Crystals with the half-Heusler structure: lattice parameter a, minimum optical phonon frequency and Poisson's ratio

Here we list lattice parameter a, minimum optical phonon frequency and Poisson's ratio for 9 crystals with the half-Heusler structure. The calculations used MACE-MPA-0 and were run in MACE.

| crystal | a (Å) | min. optical phonon at Γ (cm⁻¹) | Poisson's ratio |
|---|---|---|---|
| InCuPt | 6.02 | 101.2 | 0.456 |
| NiPtSi | 5.53 | 134.3 | 0.366 |
| ZnAlPd | 5.95 | 161.1 | 0.438 |
| TiFeP | 5.48 | 177.2 | 0.398 |
| VNiSi | 5.48 | 195.2 | 0.338 |
| HfCoSi | 5.76 | 197.2 | 0.328 |
| HfNiSi | 5.77 | 205.7 | 0.297 |
| TiCoBi | 6.02 | 210.4 | 0.326 |
| ZrCoAs | 5.84 | 212.8 | 0.306 |

The table shows a trend. Where the Poisson's ratio is higher, the minimum optical phonon frequency is mostly lower. One exception is ZnAlPd. It has a higher Poisson's ratio than NiPtSi (0.438 against 0.366), but its minimum optical phonon frequency is higher (161.1 cm⁻¹ against 134.3 cm⁻¹). The Poisson's ratio is highest for InCuPt and lowest for HfNiSi. The values are 0.456 and 0.297. For the 3 crystals that contain cobalt, the Poisson's ratio averages 0.320. For the remaining crystals it averages 0.382.